For 8 crystals that contain titanium, the table gives the band gap, density and mean nearest-neighbour distance. The calculations used PBEsol+U as implemented in SIESTA. Mean atomic masses are taken from the formulas, not from the calculations.

```
crystal             band gap (eV)  mean atomic mass (u)  density (g/cm³)  mean nearest-neighbour distance (Å)
TiTl2F6 (P-3m1)             3.997                  63.4              6.6                                2.121
HfTi2Pb3O9 (Cmmm)           2.391                  69.3              8.9                                2.118
ZrTi2Pb3O9 (Cmmm)           2.359                  63.5              8.1                                2.116
SrTiO3 (I4/mcm)             2.342                  36.7              5.1                                2.101
CaTi2SnO6 (P4/mmm)          1.889                  35.1              4.9                                2.100
TiSnPb2O6 (R3m)             2.493                  67.7              8.5                                2.092
KLaTi2O6 (I-42m)            2.273                  37.0              5.2                                2.089
CaTiAl2O6 (I-42m)           1.592                  23.8              4.1                                1.938
```

The highest density in the table is that of HfTi2Pb3O9, 8.9 g/cm³. The lowest is that of CaTiAl2O6, 4.1 g/cm³. The density and the mean atomic mass put the crystals in the same order throughout. Crystals that contain lead (3 of them) have a mean density of 8.5 g/cm³, compared with 5.2 g/cm³ for the others.

Some of these crystals exist only on paper. The calculations do not show whether all of them can be made.